Table of extinction coefficient at 193 nm, reflectance at 589 nm and band gap for crystals that contain oxygen

We calculate the extinction coefficient at 193 nm, reflectance at 589 nm and band gap of 9 crystals that contain oxygen with mBJ in VASP, and the table below gives the results. Before these calculations, HSE06 relaxes all crystal structures.

| crystal | extinction coefficient at 193 nm | reflectance at 589 nm (%) | band gap (eV) |
|---|---|---|---|
| TiGeO3 (cubic perovskite) | 2.272 | 24 | 2.6 |
| ZrGeO3 (cubic perovskite) | 1.800 | 22 | 2.3 |
| LaYO3 (cubic perovskite) | 1.317 | 22 | 1.8 |
| TiSnO3 (P4mm) | 1.505 | 19 | 1.6 |
| Ti2SnPbO6 (I4mm) | 1.374 | 18 | 1.7 |
| Ta2O5 (C2/m) | 0.518 | 8 | 4.6 |
| Sc2Ge2O7 (C2/m) | 0.275 | 8 | 5.8 |
| Mg5HgO6 (P-6m2) | 0.208 | 6 | 0.9 |
| SiGeO4 (I-4) | 0.000 | 3 | 7.8 |

Sorting the rows by reflectance at 589 nm shows that the extinction coefficient at 193 nm mostly grows along with it, so a higher reflectance at 589 nm tends to mean a higher extinction coefficient at 193 nm. LaYO3 and TiSnO3 go against this tendency. The reflectance at 589 nm of LaYO3 is higher (22 % against 19 %), yet its extinction coefficient at 193 nm is lower (1.317 against 1.505).